Change in volume per atom and distance to the site's neighbours calculated for point defects in crystals that contain indium

The following table contains calculated values of change in volume per atom and distance to the site's neighbours for 12 point defects in crystals that contain indium. The calculations were carried out in UPET with PET-OMat-S.

| crystal | crystal structure | defect | change in volume (%) | mean distance to neighbours (Å) |
|---|---|---|---|---|
| InN | rock salt | 25% V | −3.0 | 2.3463 |
| InMo3Te3 | P6_3/m | 8.33% Se | −0.9 | 2.6721 |
| In2AsN | P-4m2 | Ge-doped, cell of 32 atoms | 0.1 | 2.6490 |
| Sc4InN5 | R-3m | 25% Hf | 0.1 | 2.2565 |
| GaInP2 | P-4m2 | Sn-doped, cell of 32 atoms | 0.2 | 2.5434 |
| GaIn5P6 | P3m1 | 6.67% Sn | 0.2 | 2.5543 |
| ZnIn4CdS8 | I-4m2 | Sn-doped, cell of 28 atoms | 0.5 | 2.6626 |
| Li2InPd | F-43m | Pb-doped, cell of 32 atoms | 0.7 | 2.8165 |
| Ga3In3As5P | Pmm2 | Sn-doped, cell of 24 atoms | 0.8 | 2.6314 |
| Sc3InN4 | Cmmm | 12.5% C | 1.4 | 2.2966 |
| Ga2In2AsP3 | Cmm2 | Sb-doped, cell of 32 atoms | 1.5 | 2.6914 |
| InAlN2 | R3m | 12.5% C | 1.6 | 2.0768 |

From these values, no clear connection between change in volume per atom and distance to the site's neighbours can be drawn.